For this exercise, 10 crystals of space group I-4 were calculated with MACE-MPA-0 in MACE, and the table gives their formation energy, volume per atom and density.

| crystal | formation energy (eV/atom) | volume per atom (Å³) | density (g/cm³) |
|---|---|---|---|
| YNbSi2O8 | -2.95 | 10.4 | 4.867 |
| ZrHfGe2O8 | -2.73 | 10.7 | 7.012 |
| ZrHfTa2O8 | -3.09 | 11.5 | 9.170 |
| AgSiBO4 | -2.18 | 11.6 | 4.304 |
| AgGeBO4 | -1.68 | 12.5 | 4.860 |
| SrMgZrSnO6 | -2.66 | 13.1 | 5.287 |
| AgSnBO4 | -1.58 | 13.9 | 5.139 |
| GaAuGeSe4 | -0.33 | 25.9 | 6.003 |
| MgZnGe2Sb4 | -0.01 | 30.8 | 4.862 |
| La8Sn5Pb | -0.76 | 33.7 | 6.728 |

If we order the crystals by volume per atom, the formation energy mostly increases along the list as well. A case that runs against it is ZrHfTa2O8, whose volume per atom of 11.5 Å³ exceeds the 10.4 Å³ of YNbSi2O8, while its formation energy of -3.09 eV/atom is lower than the value for YNbSi2O8, -2.95 eV/atom.

The formation energy increases steadily down the group: AgSiBO4 -2.18 eV/atom, AgGeBO4 -1.68 eV/atom, AgSnBO4 -1.58 eV/atom. Splitting the table helps: the 7 crystals that contain oxygen average -2.41 eV/atom in formation energy, while the others average -0.37 eV/atom.